## Crystals of space group P-3m1: band gaps

Here are 12 crystals of space group P-3m1. We calculated their band gaps with HSE06, using VASP 6.6.1. Before these runs, the structures had already been relaxed, using PBEsol. The mean atomic mass is just the formula, worked out. No calculation needed.

```
crystal     band gap (eV)  mean atomic mass (u)
TiNbCrN3             0.00                  39.1
AlGaIn2O4            0.00                  48.8
Y2Ge2Te5             1.23                 106.8
ScAlN2               1.31                  25.0
YGaN2                1.31                  46.7
Rb2PdC2              2.37                  60.3
Ce2TiO6              2.53                  47.1
Ce2HfO6              3.30                  61.6
RbAgI2               3.38                 111.8
NaLi2H3              4.88                   6.6
ZrHf2O6              5.28                  60.5
Rb4NbGaF12           5.28                  40.7
```

Now group them. Crystals that contain nitrogen: 3 of them, mean band gap 0.87 eV. All the others: mean band gap 3.14 eV. Sort by the band gap and look at the mean atomic mass. It jumps around. No clear relation.